### A comparison of minimum direct gap and lattice parameter a in crystals of space group I-4

For each of 9 crystals of space group I-4, the minimum direct gap and lattice parameter a given in the table were obtained from r2SCAN+rVV10 calculations carried out with VASP.

```
crystal      minimum direct gap (eV)   a (Å)
CuAgHgSiSe4                    0.168  5.8488
AlPSe4                         1.954  5.8027
Ga2HgSe4                       1.385  5.7598
AlGaAg2S4                      2.020  5.7198
AlGaAu2S4                      0.830  5.6128
Ga2HgS4                        2.066  5.5423
AlPS4                          2.991  5.5011
AlPO4                          6.517  4.9052
BAsO4                          5.774  4.4477
```

The lattice parameter a ranges from 4.4477 Å for BAsO4 to 5.8488 Å for CuAgHgSiSe4. On the whole, a larger lattice parameter a is accompanied by a smaller minimum direct gap. An exception is AlPSe4. Its lattice parameter a (5.8027 Å) is larger than that of AlGaAu2S4 (5.6128 Å), yet its minimum direct gap, 1.954 eV, is larger than the 0.830 eV of AlGaAu2S4. The mean lattice parameter a is 5.8038 Å for the 3 entries that contain selenium and 5.2881 Å for all other entries.